Here are 6 crystals that contain gold, each with its elastic constant C44 and bulk modulus. The numbers come from calculations with GFN1-xTB, run in tblite.

```
crystal   structure  C44 (GPa)  bulk modulus (GPa)
Cu5AuCl6         R3          9               56.35
Zr2AuSe4     spinel         23               74.62
Ag5AuCl6         R3          5               42.12
Nb7Au         Im-3m         83              122.68
Cu3AuCl4     I4/mmm         11               79.17
Ag3AuCl4      P-43m          7               43.15
```

At the top of the elastic constant C44 scale sits Nb7Au, with 83 GPa. At the bottom sits Ag5AuCl6, with 5 GPa. The bulk modulus and the elastic constant C44 mostly move together. A higher bulk modulus usually comes with a higher elastic constant C44. Compare Cu3AuCl4 with Zr2AuSe4. The bulk modulus is 79.17 GPa for Cu3AuCl4 and 74.62 GPa for Zr2AuSe4. The elastic constant C44 is 11 GPa for Cu3AuCl4 and 23 GPa for Zr2AuSe4. So Cu3AuCl4 has the higher bulk modulus but the lower elastic constant C44.